Calculated bulk modulus, density and elastic constant C44: crystals of four elements

For each of 16 crystals of four elements, the table gives bulk modulus, density and elastic constant C44. These are PET-OMat-S results obtained with UPET.

```
crystal     structure  bulk modulus (GPa)  density (g/cm³)  C44 (GPa)
KNaLi2Se2        P4mm                  23            2.819       13.1
SrAlCdSi2        P3m1                  46            3.845       16.4
ScAl2FeO6       P-3m1                 193            4.028      126.3
Mg2HgSe2S       I-4m2                  47            4.538       23.8
LaScAl2N4        R-3m                 173            5.344       77.5
MnZn3Cd2O6       P3m1                 106            5.582       27.1
CaRu2GeO6       Fm-3m                 166            5.696       34.8
MgPb2SeS2       P-3m1                  54            6.511       40.6
Sr2FeOsO6       Fm-3m                 146            6.855       75.5
Mn3Co3AsP2      P-62m                 168            7.411       77.8
TaNbMoP3         P3m1                 195            8.254      181.7
MnCo2RuGe2      P-3m1                 183            9.158       73.6
HfTiNbN3         P3m1                 264            9.250      173.7
FeCo3Ni3Pd       P4mm                 183            9.268      108.1
Al2Ni2CuPt       P4mm                 167            9.424      110.7
TaNbCr2N2        P4mm                 295            9.953      109.8
```

The table shows a tendency toward a higher bulk modulus in crystals with a higher elastic constant C44. Al2Ni2CuPt and MnCo2RuGe2 depart from this. The elastic constant C44 of Al2Ni2CuPt is higher (110.7 GPa against 73.6 GPa), but its bulk modulus is lower (167 GPa against 183 GPa). A further exception is ScAl2FeO6. Its elastic constant C44 of 126.3 GPa is higher than that of TaNbCr2N2 (109.8 GPa), but its bulk modulus of 193 GPa is lower than the 295 GPa of TaNbCr2N2. The elastic constant C44 of TaNbMoP3, 181.7 GPa, is the highest in the table. That of KNaLi2Se2, 13.1 GPa, is the lowest. Similar elastic constant C44, different bulk modulus: FeCo3Ni3Pd (108.1 GPa, 183 GPa) and TaNbCr2N2 (109.8 GPa, 295 GPa). The mean elastic constant C44 is 155.1 GPa among the 3 crystals that contain niobium and 61.9 GPa among the others.